# Minimum direct gap, electron affinity and ionisation energy of sheets that contain germanium

The calculations cover 11 sheets that contain germanium. They were run with HSE06@PBE in GPAW. The table collects the resulting minimum direct gap, electron affinity and ionisation energy. These calculations use structures that were relaxed with PBE+D3(BJ).

| crystal | form | minimum direct gap (eV) | electron affinity (eV) | ionisation energy (eV) |
|---|---|---|---|---|
| Ge2CO2 | 3 layers | 2.8 | 5.62 | 8.46 |
| GeSnS4 | single layer | 1.9 | 5.33 | 7.06 |
| GeSn2Se6 | 3 layers | 1.1 | 5.32 | 6.22 |
| CdGeCl6 | single layer | 3.9 | 4.84 | 8.72 |
| Hg2GeO4 | single layer | 4.3 | 4.07 | 8.21 |
| GeS2 | 2 layers | 2.5 | 3.99 | 6.33 |
| GeP | 3 layers | 1.3 | 3.95 | 4.94 |
| SiGe2P3 | 2 layers | 1.6 | 3.84 | 5.25 |
| GeAsSe | 3 layers | 2.4 | 3.77 | 6.05 |
| CdGeI4 | 2 layers | 3.1 | 3.65 | 6.26 |
| SiGeP2 | single layer | 2.5 | 3.65 | 6.04 |

The ionisation energy and the minimum direct gap tend to go together. A higher ionisation energy mostly comes with a larger minimum direct gap. GeSnS4 and SiGeP2 do not fit the tendency. GeSnS4 has a higher ionisation energy (7.06 eV, against 6.04 eV for SiGeP2). Its minimum direct gap is smaller all the same (1.9 eV, against 2.5 eV).